## Table of minimum optical phonon frequency, volume per atom and maximum zone-centre phonon frequency without LO shift for crystals of space group P3m1

The table below lists the minimum optical phonon frequency, volume per atom and maximum zone-centre phonon frequency without LO shift of 9 crystals of space group P3m1, all calculated with r2SCAN in VASP.

| crystal | min. optical phonon at Γ (cm⁻¹) | volume per atom (Å³) | max. phonon at Γ, no LO shift (cm⁻¹) |
|---|---|---|---|
| YScBN3 | -534.3 | 10.48 | 727.3 |
| MgHg2Te2Se | 17.5 | 32.77 | 291.1 |
| CdHgS2 | 29.4 | 25.82 | 290.2 |
| Al3Bi2As | 34.8 | 28.86 | 348.1 |
| In3SbAsP | 34.9 | 29.71 | 304.2 |
| Ga2SbN | 59.9 | 18.92 | 542.3 |
| In2PN | 62.0 | 20.39 | 495.9 |
| Si2GeC | 117.6 | 15.21 | 720.4 |
| MoSiC2 | 165.9 | 11.56 | 775.9 |

On the whole, the volume per atom falls as the maximum zone-centre phonon frequency without LO shift rises: where the maximum zone-centre phonon frequency without LO shift is higher, the volume per atom is usually smaller. Not every pair follows the trend. Compare In3SbAsP and CdHgS2: the maximum zone-centre phonon frequency without LO shift is 304.2 cm⁻¹ for In3SbAsP and 290.2 cm⁻¹ for CdHgS2, while the volume per atom is 29.71 Å³ and 25.82 Å³, so here the volume per atom is larger for the crystal whose maximum zone-centre phonon frequency without LO shift is higher.

In the table of phonon frequencies, a negative entry is the usual way of writing an imaginary frequency, and whenever one appears it tells us that the structure is not stable in the form we gave it.